Crystals of space group R3m: computed elastic constant C12 and Grüneisen parameter

This entry collects elastic constant C12 and Grüneisen parameter of 15 crystals of space group R3m, each obtained with PBEsol in VASP.

\begin{tabular}{lrr}
\hline
crystal & C12 (GPa) & Grüneisen parameter at 300 K \\
\hline
MgSe & 41 & 0.509 \\
InAlSb2 & 32 & 0.580 \\
Cd2TeS & 37 & 0.591 \\
AlInAs2 & 42 & 0.617 \\
MgZnSe2 & 41 & 0.644 \\
CdZnS2 & 49 & 0.693 \\
GaInP2 & 45 & 0.708 \\
GaInAsP & 43 & 0.726 \\
YScN2 & 103 & 0.745 \\
Ga2SbAs & 35 & 0.818 \\
AlBSbN & 64 & 0.826 \\
NaCNO & 13 & 1.306 \\
RbIO3 & 18 & 1.626 \\
MgPbTeSe & 33 & 1.863 \\
Al2CuAg & 87 & 2.313 \\
\hline
\end{tabular}

Knowing the Grüneisen parameter of a crystal here says little about its elastic constant C12. Among these crystals, the highest elastic constant C12 belongs to YScN2 and the lowest elastic constant C12 to NaCNO.